**Worked example: maximum zone-centre phonon frequency without LO shift and elastic constant C13 of crystals that contain oxygen**

In this exercise we work with 10 crystals that contain oxygen, whose maximum zone-centre phonon frequency without LO shift and elastic constant C13 were computed at the HSE06 level in the unnamed code. Only the mean atomic mass was obtained without calculation, simply from the formula.

\begin{tabular}{lrrr}
\hline
crystal & max. phonon at Γ, no LO shift (cm⁻¹) & mean atomic mass (u) & C13 (GPa) \\
\hline
RuO2 (rutile) & 716.5 & 44.36 & 214 \\
GaIrO4 (I4\_1md) & 776.7 & 54.32 & 181 \\
AlIrO4 (I4\_1md) & 799.4 & 47.20 & 174 \\
Ti2N2O (I4/mmm) & 783.0 & 27.95 & 141 \\
Zn2SiSnO6 (R3) & 717.6 & 37.35 & 141 \\
GaAgO2 (R-3m) & 675.1 & 52.40 & 76 \\
ScSiO (R-3m) & 501.0 & 29.68 & 74 \\
LaAgO2 (R-3m) & 573.4 & 69.69 & 65 \\
Ca2AuBrO2 (R-3m) & 609.4 & 64.84 & 34 \\
Sr6SiGeO2 (P4/mmm) & 384.4 & 65.84 & 22 \\
\hline
\end{tabular}

Of all entries, RuO2 shows the highest elastic constant C13 (214 GPa), while Sr6SiGeO2 shows the lowest (22 GPa). As a rule, though not without exceptions, a higher elastic constant C13 goes together with a higher maximum zone-centre phonon frequency without LO shift in this table. Compare RuO2 with Ti2N2O. With 214 GPa against 141 GPa, RuO2 has the higher elastic constant C13, and still its maximum zone-centre phonon frequency without LO shift is lower: 716.5 cm⁻¹ against 783.0 cm⁻¹. ScSiO and Ca2AuBrO2 do not follow the tendency either. Here ScSiO has the higher elastic constant C13, at 74 GPa against 34 GPa for Ca2AuBrO2, while its maximum zone-centre phonon frequency without LO shift is lower, with 501.0 cm⁻¹ against 609.4 cm⁻¹.